# Volume per atom and density across crystals of space group Cmcm

The volume per atom and density in this table come from r2SCAN-L calculations in VASP and cover 11 crystals of space group Cmcm. The mean atomic mass column comes from the chemical formula alone.

| crystal | volume per atom (Å³) | density (g/cm³) | mean atomic mass (u) |
|---|---|---|---|
| MoSi2 | 13.7 | 6.1 | 50.71 |
| InAg2 | 19.4 | 9.4 | 110.19 |
| PbSe | 30.1 | 7.9 | 143.09 |
| MgGeO3 | 9.2 | 5.3 | 28.99 |
| TiSi2 | 14.3 | 4.0 | 34.68 |
| TaSi2 | 15.1 | 8.7 | 79.04 |
| NbSi2 | 15.1 | 5.5 | 49.69 |
| VSi2 | 13.1 | 4.5 | 35.70 |
| MgSnO3 | 10.9 | 5.8 | 38.20 |
| Ag2Au | 17.9 | 12.8 | 137.57 |
| PbTe | 35.6 | 7.8 | 167.40 |

Density ranges from 4.0 g/cm³ for TiSi2 up to 12.8 g/cm³ for Ag2Au. Crystals with a higher mean atomic mass mostly have a higher density as well, though not in every case. One case against the trend: for PbTe the mean atomic mass is 167.40 u and the density is 7.8 g/cm³, for InAg2 the mean atomic mass is 110.19 u and the density is 9.4 g/cm³. The higher mean atomic mass here comes with the lower density. PbTe has the heavier atoms and still the lower density. Density is the mean atomic mass over the volume per atom, and each atom of PbTe takes up more room, 35.6 Å³ compared with 19.4 Å³ for InAg2. I find a steady rise in density along VSi2 4.5 g/cm³, NbSi2 5.5 g/cm³, TaSi2 8.7 g/cm³, as one element moves down its group. For the crystals that contain silicon, 5 in all, the density averages 5.8 g/cm³. For the remaining ones it averages 8.2 g/cm³.